Calculated with PBEsol in Quantum ESPRESSO 7.5, the density and mean nearest-neighbour distance of 10 crystals of space group I-4m2 are collected in the table below. No calculation enters the mean atomic mass, which the formula alone fixes. Whether every one of these crystals can be made is not settled by such calculations. Some are known only on paper.

| crystal | mean atomic mass (u) | density (g/cm³) | mean nearest-neighbour distance (Å) |
|---|---|---|---|
| WMoC | 97.27 | 13.329 | 2.0685 |
| AlCuAg2 | 76.57 | 8.591 | 2.7041 |
| TaAl2Ni | 73.40 | 8.489 | 2.6681 |
| GaIn2AsP2 | 72.71 | 4.949 | 2.4830 |
| BaGaCuP2 | 66.51 | 5.604 | 2.5988 |
| BaSrSi4 | 56.22 | 4.003 | 2.6296 |
| SiPbO4 | 49.88 | 6.812 | 1.8486 |
| Ti2Al3Ru | 46.29 | 5.032 | 2.6637 |
| Al2GaAsP2 | 43.43 | 3.417 | 2.3832 |
| CaMnCoP2 | 43.18 | 5.114 | 2.3551 |

- Crystals with a higher mean atomic mass mostly have a higher density as well.
- The tendency fails for GaIn2AsP2 and SiPbO4. Although GaIn2AsP2 has the higher mean atomic mass, 72.71 u against 49.88 u, its density of 4.949 g/cm³ is lower than the 6.812 g/cm³ of SiPbO4.
- GaIn2AsP2 has heavier atoms than SiPbO4 yet the lower density. The explanation is its volume per atom of 24.4 Å³, against 12.2 Å³. Density is mean atomic mass divided by volume per atom, so a larger volume can outweigh heavier atoms.